Below are 13 point defects in crystals that contain selenium with their substitution energy and distance to the site's neighbours, as calculated in MACE with MACE-MPA-0.

<table>
<tr><th>crystal</th><th>crystal structure</th><th>defect</th><th>substitution energy (eV)</th><th>mean distance to neighbours (Å)</th></tr>
<tr><td>Mg3TeSeS</td><td>P3m1</td><td>Sb-doped, cell of 24 atoms</td><td>3.567</td><td>2.8990</td></tr>
<tr><td>Sc4Se3S3</td><td>–</td><td>Cd-doped, sheet, cell of 20 atoms</td><td>3.108</td><td>2.9526</td></tr>
<tr><td>OsSe2</td><td>Pa-3</td><td>Bi-doped, cell of 24 atoms</td><td>1.704</td><td>2.6433</td></tr>
<tr><td>Pb4TeSe2S</td><td>Pmmm</td><td>P-doped, cell of 32 atoms</td><td>1.699</td><td>2.9564</td></tr>
<tr><td>BaPbSeS</td><td>R3m</td><td>K-doped, cell of 28 atoms</td><td>1.664</td><td>3.3060</td></tr>
<tr><td>WTeSe</td><td>–</td><td>As-doped, sheet, cell of 36 atoms</td><td>0.644</td><td>2.5405</td></tr>
<tr><td>Ga2AgAsSe2</td><td>I-4m2</td><td>Sn-doped, cell of 30 atoms</td><td>0.634</td><td>2.6514</td></tr>
<tr><td>ZnCdTeSe</td><td>P3m1</td><td>Ga-doped, cell of 32 atoms</td><td>0.485</td><td>2.6573</td></tr>
<tr><td>Zn2CdSeS2</td><td>P3m1</td><td>Al-doped, cell of 24 atoms</td><td>0.065</td><td>2.3693</td></tr>
<tr><td>Nb3ReSe8</td><td>–</td><td>Ta-doped, sheet, cell of 36 atoms</td><td>-0.231</td><td>2.5981</td></tr>
<tr><td>Na3SbSeS3</td><td>R3m</td><td>Mo-doped, cell of 32 atoms</td><td>-0.704</td><td>2.2662</td></tr>
<tr><td>Cd3HgSeS3</td><td>R3m</td><td>Ga-doped, cell of 32 atoms</td><td>-0.756</td><td>2.4085</td></tr>
<tr><td>Mn2ZnSe4</td><td>I4_1/amd</td><td>Mg-doped, cell of 28 atoms</td><td>-0.862</td><td>2.5719</td></tr>
</table>

There is a rough trend that the substitution energy is higher where the distance to the site's neighbours is larger. K-doped BaPbSeS and Sb-doped Mg3TeSeS do not follow this. The distance to the site's neighbours of K-doped BaPbSeS is larger (3.3060 Å versus 2.8990 Å), but its substitution energy of 1.664 eV is lower than the 3.567 eV of Sb-doped Mg3TeSeS.

All defects here are neutral. Their energies assume that atoms are exchanged with the pure elements.